# Table of calculated minimum optical phonon frequency, Fermi velocity, maximum zone-centre phonon frequency without LO shift and maximum atomic spin moment for crystals of space group P4/mmm

Listed below are 6 crystals of space group P4/mmm together with their minimum optical phonon frequency, Fermi velocity, maximum zone-centre phonon frequency without LO shift and maximum atomic spin moment. Each value is the result of a PBE calculation performed in GPAW.

| crystal | min. optical phonon at Γ (cm⁻¹) | mean Fermi velocity (×10⁵ m/s) | max. phonon at Γ, no LO shift (cm⁻¹) | max. spin moment of an atom (μB) |
|---|---|---|---|---|
| CoNiB2 | -89.4 | 4.224 | 437 | 0.6 |
| FeCu3 | 123.1 | 4.384 | 257 | 2.6 |
| Co2RhRu | 121.7 | 3.309 | 250 | 1.1 |
| Ga2Fe | 84.9 | 3.045 | 247 | 1.9 |
| FePt | 156.8 | 4.995 | 229 | 2.9 |
| MnCrTe2 | 46.2 | 5.738 | 167 | 4.0 |

A higher maximum zone-centre phonon frequency without LO shift mostly goes together with a smaller maximum atomic spin moment in this table. The tendency does not hold for FeCu3 and Co2RhRu: with 257 cm⁻¹ the maximum zone-centre phonon frequency without LO shift of FeCu3 is higher than the 250 cm⁻¹ of Co2RhRu, while the maximum atomic spin moment of FeCu3, 2.6 μB, is larger than that of Co2RhRu, 1.1 μB. The maximum atomic spin moment ranges from 0.6 μB for CoNiB2 to 4.0 μB for MnCrTe2. Where the table lists a negative phonon frequency, the value should be read as imaginary. Such a frequency shows that the structure, in its present form, is not stable.